A table of point defects in crystals that contain germanium with their maximum gap near the Fermi level, change in volume per atom and distance to the site's neighbours

Calculations with r2SCAN in the unnamed code give the maximum gap near the Fermi level, change in volume per atom and distance to the site's neighbours for the 8 point defects in crystals that contain germanium in the table below.

```
crystal     crystal structure                      defect  max. gap near the Fermi level (eV)  change in volume (%)  mean distance to neighbours (Å)
Al2Ga2GeO8               C2/m   N-doped, cell of 26 atoms                                 2.1                  0.93                           1.9241
GeO2                   rutile                    6.25% Se                                 2.2                  1.62                           1.9946
ZnGeAs2                 I-42d  Ga-doped, cell of 40 atoms                                 0.6                 -0.17                           2.4412
MgGeO3                    R-3                     16.7% S                                 3.7                 21.11                           2.5236
CdGeP2                  I-42d   S-doped, cell of 32 atoms                                 0.9                  0.74                           2.5406
Ag2GeS3                Cmc2_1  Bi-doped, cell of 36 atoms                                 1.0                  1.62                           2.6487
MgGeP2                  I-42d  Te-doped, cell of 32 atoms                                 1.3                  2.47                           2.7319
GeSn4Te4Se                 Cm                    8.33% Li                                 0.2                 -2.21                           3.1556
```

In most of the table, the change in volume per atom grows with the maximum gap near the Fermi level, so that a larger maximum gap near the Fermi level tends to come with a larger change in volume per atom. One exception: N-doped Al2Ga2GeO8 has a larger maximum gap near the Fermi level than Bi-doped Ag2GeS3 (2.1 eV against 1.0 eV), while its change in volume per atom is smaller (0.93 % against 1.62 %).

The mean maximum gap near the Fermi level is 2.7 eV for the 3 crystals that contain oxygen and 0.8 eV for all the others. The maximum gap near the Fermi level ranges from 0.2 eV for GeSn4Te4Se with 8.33% Li up to 3.7 eV for MgGeO3 with 16.7% S.